### Calculated band gaps for crystals that contain barium

Listed below are 9 crystals that contain barium. Their band gaps were calculated in the unnamed plane-wave code with PBEsol. The mean atomic mass is not a calculated result. It follows from the formula.

| crystal | band gap (eV) | mean atomic mass (u) |
|---|---|---|
| Ba3PtC (Pm-3m) | 0.00 | 124 |
| BaRe (CsCl type) | 0.00 | 162 |
| BaMgF4 (Cmc2_1) | 6.99 | 40 |
| BaCu3 (Pmm2) | 0.00 | 82 |
| BaLiF3 (cubic perovskite) | 6.62 | 40 |
| BaH2 (P6_3/mmc) | 1.69 | 46 |
| BaHCl (P4/nmm) | 3.02 | 58 |
| BaBrF (P4/nmm) | 4.67 | 79 |
| Ba3SiO (Pm-3m) | 0.00 | 91 |

Mean band gap: 6.09 eV for the 3 crystals that contain fluorine, 0.79 eV for the rest. Crystals with a higher mean atomic mass mostly have a smaller band gap. Against the trend, BaBrF has a higher mean atomic mass than BaH2, 79 u against 46 u, while its band gap of 4.67 eV is larger than the 1.69 eV of BaH2.